# Calculated volume per atom and density of crystals that contain lanthanum

We used SevenNet with SevenNet-l3i5 to calculate the volume per atom and density of 20 crystals that contain lanthanum. The table shows the values. Unlike the other columns, the mean atomic mass comes from the formula, not from the calculations.

| crystal | volume per atom (Å³) | mean atomic mass (u) | density (g/cm³) |
|---|---|---|---|
| Ba2LaNbSe6 (C2/m) | 31.092 | 98.03 | 5.235 |
| LaZn2 (Imma) | 22.754 | 89.89 | 6.560 |
| LaCdCuAu (F-43m) | 22.170 | 127.96 | 9.584 |
| LaCdCuPt (F-43m) | 21.123 | 127.49 | 10.022 |
| La2SeO2 (P-3m1) | 20.891 | 77.76 | 6.180 |
| LaLuGa2S6 (P4/mmm) | 20.659 | 64.57 | 5.190 |
| LaCuTeO (P4/nmm) | 20.497 | 86.51 | 7.009 |
| LaPt2B (P6_222) | 17.933 | 134.97 | 12.498 |
| La2SnO4 (I4/mmm) | 17.817 | 65.79 | 6.131 |
| La2HgSnO6 (R-3) | 15.745 | 69.31 | 7.310 |
| LaScTa2O8 (C222) | 15.225 | 56.15 | 6.123 |
| LaLuO3 (P3m1) | 14.741 | 72.38 | 8.153 |
| La2ZnO4 (I4/mmm) | 14.113 | 58.17 | 6.844 |
| La2ScInO6 (C2/m) | 14.077 | 53.36 | 6.294 |
| La2TiInO6 (R-3) | 13.486 | 53.65 | 6.606 |
| BaLiLaTeO6 (F-43m) | 13.241 | 50.68 | 6.356 |
| LaYAl2O6 (P-3m1) | 12.887 | 37.78 | 4.868 |
| La2ScAlO6 (P4/mbm) | 12.282 | 44.58 | 6.026 |
| LaScAlBiO6 (I-4) | 12.191 | 51.58 | 7.026 |
| La2NiSiO6 (P-1) | 11.390 | 46.06 | 6.715 |

The volume per atom and the mean atomic mass tend to rise together. The tendency does not hold for LaZn2 and LaPt2B. Although the volume per atom of LaZn2 is larger (22.754 Å³ against 17.933 Å³), its mean atomic mass is lower (89.89 u against 134.97 u). The volume per atom is largest for Ba2LaNbSe6 and smallest for La2NiSiO6.